## The lattice parameter b and volume per atom of crystals of space group P2 that contain selenium from calculations

Below, the table shows the lattice parameter b and volume per atom of 6 crystals of space group P2 that contain selenium, as we calculate them with r2SCAN in VASP.

| crystal | b (Å) | volume per atom (Å³) |
|---|---|---|
| ZrWSn2Se4S4 | 7.6259 | 25.2 |
| Hf3SnSe8 | 7.5917 | 25.4 |
| ZnCdW2Se8 | 7.3354 | 22.7 |
| AlCuMo2Se8 | 7.2107 | 20.5 |
| Zn2Cd2TeSe2S | 6.0024 | 26.2 |
| ZnCd5SeS5 | 5.8403 | 24.9 |

In this table, the volume per atom and the lattice parameter b show no clear relation. The largest lattice parameter b we find is that of ZrWSn2Se4S4, 7.6259 Å, and the smallest lattice parameter b is that of ZnCd5SeS5, 5.8403 Å.